Here we look at 11 films that contain manganese. For each one, the maximum atomic spin moment and work function were computed with RPBE, using VASP, and the results are collected in the table. The geometry of each crystal comes from an earlier relaxation with PBE, a separate method.

```
crystal         crystal structure                     film  max. spin moment of an atom (μB)  work function (eV)
Nb5Mn3Fe2(010)                  –  11 Å, Fe at the surface                              1.97                4.10
Nb5V2Mn3(010)                   –   11 Å, V at the surface                              2.06                4.48
Mn3BP2(001)                     –    9 Å, B at the surface                              2.14                4.44
MnP(001)                        –    9 Å, P at the surface                              2.44                4.81
Mn3AsP2(001)                    –   9 Å, As at the surface                              2.57                4.69
Mn3SbP2(001)                    –   9 Å, Sb at the surface                              2.76                4.65
MgMnGe(100)                P4/nmm                    7.8 Å                              3.05                4.06
MnFeTe2(11-20)              P-3m1                    8.3 Å                              3.84                4.57
MnPt3(111)             Cu3Au type                    6.8 Å                              4.05                5.05
MnZnPd2(110)                 Pmmm                    9.0 Å                              4.05                4.40
MnAlAu2(110)              Heusler                    4.5 Å                              4.14                4.36
```

Scanning the maximum atomic spin moment column, you will find the largest value for MnAlAu2(110), at 4.14 μB, and the smallest for Nb5Mn3Fe2(010), at 1.97 μB. Knowing the maximum atomic spin moment of a crystal in this table tells you little about its work function. Averaged over the 4 crystals that contain phosphorus, the maximum atomic spin moment is 2.48 μB, compared with 3.31 μB for the remaining crystals.